**Calculated bulk modulus, Young's modulus and longitudinal speed of sound for a set of crystals of space group R3m**

The following table reports calculated values of the bulk modulus, Young's modulus and longitudinal speed of sound for 10 crystals of space group R3m, obtained at the SevenNet-0 level in SevenNet 0.13.0.

| crystal | bulk modulus (GPa) | Young's modulus (GPa) | longitudinal speed of sound (km/s) |
|---|---|---|---|
| Si4GeSn2 | 59.27 | 46 | 4.462 |
| GaAlAs2 | 62.99 | 78 | 4.881 |
| ZnBe2Cd2Te5 | 43.83 | 37 | 3.386 |
| GaAlSb2 | 45.23 | 45 | 3.804 |
| V2GeC | 184.98 | 126 | 6.163 |
| GaAlP2 | 77.58 | 78 | 6.080 |
| ZnCd3TeSe3 | 43.62 | 37 | 3.400 |
| Ge9Pb | 40.02 | 26 | 3.075 |
| SmYO2F2 | 119.08 | 144 | 5.630 |
| Cs3RbLi2In2Cl12 | 14.89 | 14 | 2.587 |

The longitudinal speed of sound spans the range from 2.587 km/s for Cs3RbLi2In2Cl12 to 6.163 km/s for V2GeC. In most of these crystals a higher bulk modulus is matched by a higher longitudinal speed of sound, although this holds as a tendency rather than a rule. A counterexample is provided by ZnBe2Cd2Te5, whose bulk modulus is higher than that of ZnCd3TeSe3 (43.83 GPa against 43.62 GPa) while its longitudinal speed of sound is lower (3.386 km/s against 3.400 km/s).